Volume per atom and density of crystals that contain antimony, calculated values

For 17 crystals that contain antimony, we calculated the volume per atom and density with PBEsol, using VASP. The results are given below. The column of mean atomic mass is determined by the formula, not by the calculations.

\begin{tabular}{lrrr}
\hline
crystal & volume per atom (Å³) & mean atomic mass (u) & density (g/cm³) \\
\hline
Al2B2SbP3 (Cm) & 17.0 & 36.28 & 3.6 \\
K2Al2Sb2O7 (P-3m1) & 17.2 & 37.51 & 3.6 \\
NaSbO3 (P4/mbm) & 11.7 & 38.55 & 5.5 \\
VFeSb2O6 (R3) & 12.3 & 44.63 & 6.0 \\
AlBSbP (R3m) & 19.4 & 47.63 & 4.1 \\
Al6Sb4AsP (Pm) & 26.6 & 62.90 & 3.9 \\
Mn2Cu2SbAs (P4mm) & 14.9 & 72.27 & 8.0 \\
Ga2SbP (P4/mmm) & 20.1 & 73.05 & 6.0 \\
AlInSbP (Pm) & 27.1 & 73.63 & 4.5 \\
Al3GaSb4 (Pmm2) & 27.8 & 79.71 & 4.8 \\
AlInSbAs (Pm) & 28.6 & 84.62 & 4.9 \\
Ga4In2Sb3As3 (P3m1) & 27.5 & 91.55 & 5.5 \\
LiSbTe2 (Imma) & 27.3 & 95.97 & 5.8 \\
SrAg4SbAs (R3m) & 21.3 & 102.25 & 8.0 \\
In2SbAs (P-6m2) & 25.3 & 106.58 & 7.0 \\
GaInSb2 (P1) & 31.6 & 107.02 & 5.6 \\
GaSb3Te5Se (Imm2) & 28.7 & 115.20 & 6.7 \\
\hline
\end{tabular}

A higher mean atomic mass is, in most cases, accompanied by a larger volume per atom. In2SbAs departs from this trend. Its mean atomic mass is higher than that of Al3GaSb4 (106.58 u against 79.71 u), yet its volume per atom is smaller (25.3 Å³ against 27.8 Å³). The largest volume per atom in the set belongs to GaInSb2, at 31.6 Å³, while NaSbO3 has the smallest volume per atom, at 11.7 Å³.